PET-MAD-S 1.6 calculations with UPET were performed for 7 films that contain oxygen, and the resulting surface energy and mean nearest-neighbour distance are given in the table.

| crystal | crystal structure | film | surface energy (J/m²) | mean nearest-neighbour distance (Å) |
|---|---|---|---|---|
| CoPdO2(11-20) | R-3m | 5.7 Å | 1.98 | 1.87 |
| TiO2(110) | I4_1/amd | 6.7 Å | 1.54 | 1.84 |
| HfO2(100) | Pca2_1 | 10.6 Å | 1.52 | 2.00 |
| In2O3(0001) | R-3c | 4.9 Å | 1.43 | 2.03 |
| Al2O3(11-20) | R3m | 6.0 Å | 1.28 | 1.77 |
| MgWO4(110) | I4_1/amd | 7.1 Å | 0.71 | 1.82 |
| La2S2O(010) | Pnma | 4.1 Å | 0.64 | 2.49 |

For the crystals considered here, surface energy and mean nearest-neighbour distance vary largely independently of each other. With 1.98 J/m², the surface energy of CoPdO2(11-20) is the highest in the set. The lowest surface energy, 0.64 J/m², is calculated for La2S2O(010).